**Worked example: mean nearest-neighbour distance and surface energy of films with (100) faces**

We start from 10 films with (100) faces. For each of them the table gives the mean nearest-neighbour distance and surface energy, calculated at the SevenNet-l3i5 level with SevenNet 0.13.0.

| crystal | crystal structure | film | mean nearest-neighbour distance (Å) | surface energy (J/m²) |
|---|---|---|---|---|
| MgAg2GeTe4(100) | I-42m | 9.5 Å | 2.6566 | 0.422 |
| BaMnCoAs2(100) | I-4m2 | 6.0 Å | 2.5063 | 0.643 |
| NiCu6(100) | C2/m | 8.4 Å | 2.4895 | 1.521 |
| ZrNiP2(100) | P4/nmm | 7.2 Å | 2.3653 | 1.240 |
| TiCoSi(100) | Pnma | 12.1 Å | 2.3516 | 2.206 |
| MnCo2WP2(100) | Pmn2_1 | 3.5 Å | 2.2728 | 2.135 |
| Li3PSe2S2(100) | P-42_1m | 15.4 Å | 2.2699 | 0.178 |
| TaNO(100) | C2/m | 18.7 Å | 1.9472 | 0.950 |
| Li2GeO3(100) | Cmc2_1 | 9.6 Å | 1.8127 | 0.563 |
| SiO2(100) | rutile | 4.2 Å | 1.6997 | 0.988 |

The surface energy does not follow the mean nearest-neighbour distance in any recognisable way in this set.